## Point defects in crystals that contain oxygen: maximum atomic spin moment and maximum gap near the Fermi level

The table lists the maximum atomic spin moment and maximum gap near the Fermi level of 9 point defects in crystals that contain oxygen, which we calculate with rSCAN in VASP. The structures come from a prior relaxation with PBEsol.

| crystal | crystal structure | defect | max. spin moment of an atom (μB) | max. gap near the Fermi level (eV) |
|---|---|---|---|---|
| NiO | R-3m | Fe-doped, cell of 28 atoms | 3.5 | 1.964 |
| CuCrO2 | C2/m | Cu vacancy, cell of 31 atoms | 2.8 | 1.917 |
| Cr2O3 | R-3c | Cr interstitial, cell of 41 atoms | 2.7 | 1.278 |
| HfZn2GeO6 | R3 | Nb-doped, cell of 40 atoms | 0.8 | 3.676 |
| HfTi3O8 | Immm | Ti vacancy (site 1 of 2), cell of 35 atoms | 0.5 | 2.348 |
| ZnIn4CdO8 | F-43m | In vacancy, cell of 27 atoms | 0.5 | 1.110 |
| KTaO3 | cubic perovskite | As-doped, cell of 40 atoms | 0.4 | 0.678 |
| TiPbBi2O6 | R3 | Li interstitial, cell of 31 atoms | 0.2 | 0.827 |
| BaLi2Ta2O7 | I4/mmm | Li vacancy, cell of 23 atoms | 0.1 | 2.620 |

Sorting by the maximum gap near the Fermi level leaves the maximum atomic spin moment without any clear pattern. The table places Nb-doped HfZn2GeO6 at the top in maximum gap near the Fermi level, with 3.676 eV, and As-doped KTaO3 at the bottom, with 0.678 eV.